Films with (0001) faces: surface energy and mean nearest-neighbour distance

For 14 films with (0001) faces, we calculated the surface energy and mean nearest-neighbour distance with PBE in CP2K 2026.2, and the results are collected in the table below.

\begin{tabular}{lrrrr}
\hline
crystal & crystal structure & film & surface energy (J/m²) & mean nearest-neighbour distance (Å) \\
\hline
SiO2(0001) & P3\_121 & 5.5 Å & 2.2 & 1.5819 \\
MoSi2(0001) & P6\_222 & 13.1 Å & 2.0 & 2.5114 \\
NbSi2(0001) & P6\_422 & 8.8 Å & 2.3 & 2.5835 \\
Si3N4(0001) & P6\_3/m & 7.3 Å & 2.7 & 1.6857 \\
Al3Ni2(0001) & P-3m1 & 14.8 Å & 1.7 & 2.4412 \\
NbGe2(0001) & P6\_222 & 11.4 Å & 1.7 & 2.6383 \\
Ru(0001) & hcp & 8.6 Å & 2.7 & 2.6059 \\
CrW4(0001) & R-3m & 4.5 Å & 3.7 & 2.4736 \\
Lu(0001) & hcp & 16.1 Å & 1.2 & 3.4117 \\
TaGe2(0001) & P6\_222 & 11.2 Å & 1.7 & 2.6148 \\
LiAg2(0001) & P-3m1 & 13.6 Å & 0.6 & 2.7536 \\
Rh(0001) & hcp & 13.2 Å & 2.0 & 2.6883 \\
Te(0001) & P3\_221 & 13.9 Å & 0.5 & 2.8624 \\
WSi2(0001) & P6\_422 & 4.4 Å & 2.1 & 2.5431 \\
\hline
\end{tabular}

At 3.4117 Å, the mean nearest-neighbour distance of Lu(0001) is the largest in the table. That of SiO2(0001), 1.5819 Å, is the smallest. Crystals with a larger mean nearest-neighbour distance tend to have a lower surface energy. Exceptions do occur. Ru(0001) has a larger mean nearest-neighbour distance than Al3Ni2(0001) (2.6059 Å against 2.4412 Å), yet its surface energy is higher (2.7 J/m² against 1.7 J/m²). Similar mean nearest-neighbour distances do not guarantee similar surface energies: Al3Ni2(0001) and CrW4(0001) have mean nearest-neighbour distances of 2.4412 Å and 2.4736 Å but surface energies of 1.7 J/m² and 3.7 J/m².